We calculated elastic constant C12 and shear modulus for 9 crystals of space group R3m with PET-OMat-S. UPET was used for all runs. The results are listed below.

| crystal | C12 (GPa) | shear modulus (GPa) |
|---|---|---|
| ZrCrCN | 150.2 | 134.2 |
| Nb3CN | 134.0 | 94.6 |
| Hf2Ti2N3 | 108.8 | 92.4 |
| Ti2Al2Cu | 94.7 | 23.6 |
| Y2CoAgBi2 | 53.0 | 34.2 |
| Zn8TeSe7 | 35.9 | 26.6 |
| CrCuAsBr | 33.8 | 17.4 |
| Cu4Se3C4SN4 | 25.2 | 16.6 |
| ScAlBi2 | 24.8 | 6.4 |

- ZrCrCN and ScAlBi2 mark the two ends of the elastic constant C12 range. The value is 150.2 GPa for ZrCrCN and 24.8 GPa for ScAlBi2.
- Crystals with a higher elastic constant C12 mostly have a higher shear modulus as well.
- Ti2Al2Cu and Y2CoAgBi2 go against this tendency. Ti2Al2Cu has the higher elastic constant C12 of the two (94.7 GPa against 53.0 GPa). Yet its shear modulus is lower: 23.6 GPa against 34.2 GPa.